The substitution energy, density of states near the Fermi level and distance to the site's neighbours shown here were calculated for 8 point defects in crystals that contain gold with the unnamed code at the PBE level.

```
crystal	crystal structure	defect	substitution energy (eV)	DOS within 0.4 eV of the Fermi level (states/eV per atom)	mean distance to neighbours (Å)
Li2AuP	P6_3/mmc	Cd-doped, cell of 32 atoms	2.1	0.14	2.90
AgAu7	Fm-3m	Cu-doped, cell of 32 atoms	0.1	0.29	2.88
YAuGe	P6_3mc	Zr-doped, cell of 24 atoms	1.3	0.29	3.20
Cu5Au2Pd	P4/mmm	Mg-doped, cell of 32 atoms	-0.7	0.30	2.71
CuAu3Sn4	P-3m1	In-doped, cell of 32 atoms	0.0	0.34	2.85
LuInAu2	Heusler	Zn-doped, cell of 32 atoms	0.7	0.36	3.01
Ni2AuSn	P4/mmm	Cd-doped, cell of 32 atoms	0.1	0.57	2.81
Au3Pt5	I4/mmm	Ag-doped, cell of 32 atoms	-0.2	0.92	2.85
```

No crystal in the table exceeds the substitution energy of Cd-doped Li2AuP, 2.1 eV, and none falls below that of Mg-doped Cu5Au2Pd, −0.7 eV. For most crystals, the higher the substitution energy, the larger the distance to the site's neighbours. The trend does not always hold. Cd-doped Ni2AuSn has a higher substitution energy than In-doped CuAu3Sn4 (0.1 eV against 0.0 eV), yet its distance to the site's neighbours is smaller: 2.81 Å compared with 2.85 Å. Only neutral defects are considered, and the reference for exchanged atoms is the pure elements.